Computed layer spacing, ionisation energy and mean nearest-neighbour distance for sheets that contain sulfur

The table lists the layer spacing, ionisation energy and mean nearest-neighbour distance of 7 sheets that contain sulfur, calculated with r2SCAN+rVV10 in the unnamed code.

| crystal | form | layer spacing (Å) | ionisation energy (eV) | mean nearest-neighbour distance (Å) |
|---|---|---|---|---|
| AgBP2S6 | 3 layers | 6.398 | 5.89 | 2.04 |
| MnPS3 | 2 layers | 6.508 | 5.70 | 2.15 |
| Nb2S5 | 2 layers | 5.947 | 6.89 | 2.26 |
| Ga3SeS2 | 2 layers | 7.857 | 5.96 | 2.35 |
| MoS2 | 3 layers | 6.211 | 5.60 | 2.40 |
| HfS2 | 2 layers | 5.900 | 6.70 | 2.54 |
| SnS | 3 layers | 5.600 | 4.57 | 2.61 |

Among these crystals, the layer spacing is largest for Ga3SeS2 (7.857 Å) and smallest for SnS (5.600 Å). The layer spacing broadly decreases as the mean nearest-neighbour distance increases across the table. Compared with AgBP2S6, Ga3SeS2 has a larger mean nearest-neighbour distance (2.35 Å against 2.04 Å) but a larger layer spacing (7.857 Å against 6.398 Å), contrary to the trend.